# Results for crystals of two elements: formation energy and density of states near the Fermi level

Listed below are 12 crystals of two elements together with their formation energy and density of states near the Fermi level. These values were obtained from PBEsol calculations in VASP 6.6.1. It should be kept in mind that the mean atomic mass follows from the composition and was not calculated.

```
crystal              formation energy (eV/atom)  DOS within 0.2 eV of the Fermi level (states/eV per atom)  mean atomic mass (u)
Si4C (R3m)                               0.2552                                                      0.166                    25
Si3Sn2 (Cm)                              0.1171                                                      0.071                    64
CuAg (P4/mmm)                            0.0947                                                      0.284                    86
OsMo (WC type)                           0.0689                                                      0.820                   143
WMo6 (Fmmm)                             -0.0063                                                      0.566                   109
Al4Cu (I4/m)                            -0.0321                                                      0.357                    34
Ga3Mo2 (P4/m)                           -0.0481                                                      0.597                    80
V5Sn (Cmmm)                             -0.0531                                                      0.937                    62
Li3Al (I4/mmm)                          -0.0722                                                      0.394                    12
Al3Cu2 (C2/m)                           -0.1219                                                      0.309                    42
GdCo2 (cubic Laves)                     -0.1823                                                      1.365                    92
NbCo3 (Cu3Au type)                      -0.2138                                                      0.989                    67
```

A tendency is apparent: where the formation energy is higher, the density of states near the Fermi level is usually lower. The tendency is not followed by OsMo and Al3Cu2. Here OsMo has the higher formation energy, 0.0689 eV/atom compared with -0.1219 eV/atom, while its density of states near the Fermi level of 0.820 states/eV per atom is higher than the value of 0.309 states/eV per atom for Al3Cu2. The density of states near the Fermi level ranges from 0.071 states/eV per atom for Si3Sn2 to 1.365 states/eV per atom for GdCo2.